Band gaps of crystals that contain sulfur

The unnamed code was used with r2SCANh to calculate band gaps. The calculations cover 10 crystals that contain sulfur. The table below gives the results. Before these calculations, the structures had been relaxed with PBEsol. The chemical formula alone gives the mean atomic mass. It is listed for reference, not as a calculated result.

| crystal | structure | band gap (eV) | mean atomic mass (u) |
|---|---|---|---|
| NaY2CuS4 | Cmcm | 1.8 | 49.1 |
| Be4SnSe4S | Imm2 | 0.7 | 50.3 |
| KY2CuS4 | Cmcm | 1.8 | 51.1 |
| ZrS2 | P2_1/c | 1.4 | 51.8 |
| RbY2CuS4 | Cmcm | 1.8 | 56.9 |
| CsY2CuS4 | Cmcm | 1.8 | 62.8 |
| Zn4Se3S | R3m | 2.6 | 66.3 |
| Y2TlCuS4 | Cmcm | 1.6 | 71.7 |
| CaSn3Se2S2 | P4/mmm | 0.0 | 77.3 |
| Cd5TeSe2S2 | I-4m2 | 1.5 | 91.2 |

Knowing the mean atomic mass of a crystal in this table says little about its band gap. The largest band gap in the table is that of Zn4Se3S, 2.6 eV. The smallest is that of CaSn3Se2S2, 0.0 eV. Compare Be4SnSe4S with KY2CuS4. Their mean atomic mass values, 50.3 u and 51.1 u, are nearly the same. Their band gap values, 0.7 eV and 1.8 eV, are clearly different.